Calculations with TPSS in VASP have given us the mean nearest-neighbour distance and lattice parameter c of 8 crystals of space group P-4m2 that contain carbon, which are set out in the table below. The mean atomic mass depends only on the formula, so it is not an outcome of the calculations.

\begin{tabular}{lrrr}
\hline
crystal & mean atomic mass (u) & mean nearest-neighbour distance (Å) & c (Å) \\
\hline
SiC3 & 16.03 & 1.70 & 4.103 \\
MoSiC2 & 37.01 & 1.94 & 4.822 \\
SnC3 & 38.69 & 1.81 & 4.699 \\
ScZnInC2 & 49.84 & 2.27 & 5.347 \\
ScInCdC2 & 59.24 & 2.37 & 5.551 \\
ScInSnC2 & 60.50 & 2.43 & 6.033 \\
PbC3 & 60.81 & 1.86 & 6.561 \\
SiSn2C & 69.38 & 2.36 & 5.630 \\
\hline
\end{tabular}

There is a general tendency for the mean atomic mass to be higher where the lattice parameter c is larger, even if not every crystal follows it. Against this trend, MoSiC2 combines a larger lattice parameter c than SnC3 (4.822 Å versus 4.699 Å) with a mean atomic mass that is lower (37.01 u versus 38.69 u). Of all the entries, PbC3 shows the largest lattice parameter c, namely 6.561 Å, and SiC3 the smallest, namely 4.103 Å. It should be kept in mind that these calculations say nothing about whether every crystal listed can be synthesised, and some are known only from theory.